This table covers 9 crystals of space group P2/m. The columns give density of states near the Fermi level and net spin moment per atom, calculated with PBE using CP2K. Before these calculations, the structures had been relaxed with rev-vdW-DF2. The formula of each crystal fixes its mean atomic mass. The calculations play no part in it.

```
crystal	DOS within 0.2 eV of the Fermi level (states/eV per atom)	mean atomic mass (u)	net moment per atom (μB)
NbFeSe2S2	0.628	62	0.000
CrPtTe4	0.366	126	0.459
NbCrSe2S2	0.351	61	0.439
NbCrSe4	0.390	77	0.424
ReSnSe4	0.563	103	0.167
NbFeTe2Se2	0.760	94	0.000
CrPtS4	0.427	63	0.415
NbCrTe4	0.900	109	0.001
HfVTe4	0.504	123	0.237
```

The mean net spin moment per atom is 0.348 μB among the 5 crystals that contain chromium. It is 0.101 μB among the others. The density of states near the Fermi level and the net spin moment per atom tend to move in opposite directions. The tendency does not hold for NbCrTe4 and NbFeSe2S2. NbCrTe4 has a higher density of states near the Fermi level (0.900 states/eV per atom vs. 0.628 states/eV per atom). Its net spin moment per atom is nonetheless larger (0.001 μB vs. 0.000 μB).